Calculated maximum gap near the Fermi level and maximum atomic spin moment: point defects in crystals that contain oxygen

Let me start with what is in the table: 7 point defects in crystals that contain oxygen and their maximum gap near the Fermi level and maximum atomic spin moment, each value from a VASP calculation with AM05. These calculations start from structures relaxed earlier with another method, namely r2SCAN.

\begin{tabular}{lrrrr}
\hline
crystal & crystal structure & defect & max. gap near the Fermi level (eV) & max. spin moment of an atom (μB) \\
\hline
KLi4NbO5 & P-1 & Li-on-Nb antisite, cell of 44 atoms & 3.15 & 0.697 \\
KNbO3 & Amm2 & N-doped, cell of 40 atoms & 1.30 & 0.473 \\
BaSnP2O8 & C2/m & 12.5\% Si & 3.92 & 0.436 \\
BaZr2SnO6 & Pmm2 & Bi-doped, cell of 40 atoms & 2.08 & 0.433 \\
WO3 & Cmcm & H interstitial, cell of 33 atoms & 0.75 & 0.367 \\
CaCO3 & R-3c & Cl-doped, cell of 40 atoms & 2.61 & 0.346 \\
K3TaO8 & I-42m & Hf-doped, cell of 48 atoms & 3.12 & 0.100 \\
\hline
\end{tabular}

As for maximum atomic spin moment and maximum gap near the Fermi level, I can't see a clear link between them in these numbers. If we look down the maximum gap near the Fermi level column, BaSnP2O8 with 12.5% Si has the largest maximum gap near the Fermi level, 3.92 eV, while the H interstitial in WO3 has the smallest maximum gap near the Fermi level, 0.75 eV. Look at BaSnP2O8 with 12.5% Si and Bi-doped BaZr2SnO6. Their maximum atomic spin moment is nearly the same (0.436 μB, 0.433 μB), but the maximum gap near the Fermi level is not: 3.92 eV for BaSnP2O8 with 12.5% Si, 2.08 eV for Bi-doped BaZr2SnO6.